## Band gaps for a set of crystals of space group Pna2_1

We calculated band gaps for 8 crystals of space group Pna2_1. The method was r2SCAN+rVV10, and the program was VASP 6.6.1. The geometries used here were relaxed with r2SCAN first. The mean atomic mass comes directly from the formula, not from the calculations.

```
crystal,band gap (eV),mean atomic mass (u)
MgZnO2,2.7,30
NbSbO4,2.9,46
LiGaO2,3.8,27
ZnSiN2,3.9,30
BeSiN2,5.8,16
ZnSnN2,0.5,53
MgGeP2,1.7,40
LiAlO2,5.8,16
```

Sorting by the mean atomic mass roughly sorts the crystals by the band gap in reverse. NbSbO4 and MgZnO2 go against the tendency. The mean atomic mass is higher for NbSbO4, at 46 u against 30 u. Its band gap is still larger, at 2.9 eV against 2.7 eV.